Here we list band gap and effective electron mass for 7 crystals of space group R-3. The calculations used LAK and were run in VASP. The structures used here come from an earlier relaxation with r2SCAN. The mean atomic mass is not a calculated result. It follows from the formula.

| crystal | mean atomic mass (u) | band gap (eV) | electron mass (mₑ) |
|---|---|---|---|
| Sc3AlO6 | 26 | 4.8 | 2.603 |
| Y3AlO6 | 39 | 5.2 | 2.210 |
| LaNbSn2O6 | 57 | 2.5 | 0.957 |
| CsAuC2N2 | 64 | 3.7 | 0.724 |
| LaTaSn2O6 | 65 | 3.0 | 0.508 |
| TaNbAg2O6 | 59 | 2.0 | 0.497 |
| NaAuC2N2 | 45 | 2.0 | 0.300 |

In most cases, the effective electron mass is larger where the band gap is larger. This is a tendency, not a rule. Compare Y3AlO6 and Sc3AlO6. Y3AlO6 has the larger band gap, 5.2 eV against 4.8 eV. But its effective electron mass is smaller, 2.210 mₑ against 2.603 mₑ.